## Table of mean nearest-neighbour distance and work function for films that contain platinum

Table below has 16 films that contain platinum. Columns: mean nearest-neighbour distance and work function. All values calculated with PBEsol in VASP.

| crystal | crystal structure | film | mean nearest-neighbour distance (Å) | work function (eV) |
|---|---|---|---|---|
| LiLu2Pt(110) | Heusler | 7.2 Å | 2.87 | 3.485 |
| Hf2Ni3Pt3Si3Ge(110) | – | 7 Å, Hf at the surface | 2.35 | 3.556 |
| Zr3TiZnPt(100) | – | 11 Å, Ti at the surface | 2.70 | 3.845 |
| Ti2Al3Pt(001) | – | 12 Å, Pt at the surface | 2.67 | 4.004 |
| Al2Pt(111) | antifluorite | 3.4 Å | 2.47 | 4.250 |
| ZrTiPt2Si2(100) | Pmn2_1 | 5.8 Å | 2.48 | 4.516 |
| HfPtSi(010) | Pnma | 5.8 Å | 2.51 | 4.593 |
| PdPtSiGe(100) | Pmn2_1 | 3.6 Å | 2.41 | 4.812 |
| PdPtSe4(010) | P2_1/c | 5.8 Å | 2.39 | 4.992 |
| CoNiPt2Si4(110) | – | 9 Å, Co at the surface | 2.32 | 5.017 |
| FePt(101) | P4/mmm | 17.5 Å | 2.63 | 5.180 |
| AuPt(11-20) | R-3m | 4.2 Å | 2.70 | 5.245 |
| ZnAlPt6(111) | – | 9 Å, Al at the surface | 2.69 | 5.262 |
| Au3Pt(111) | Cu3Au type | 9.3 Å | 2.82 | 5.489 |
| Co2Pt(001) | – | 10 Å, Pt at the surface | 2.44 | 5.550 |
| PtO(101) | P4_2/mmc | 10.7 Å | 2.00 | 5.717 |

In this table, mean nearest-neighbour distance does not track work function in any visible way. Mean nearest-neighbour distance runs from 2.00 Å for PtO(101) up to 2.87 Å for LiLu2Pt(110).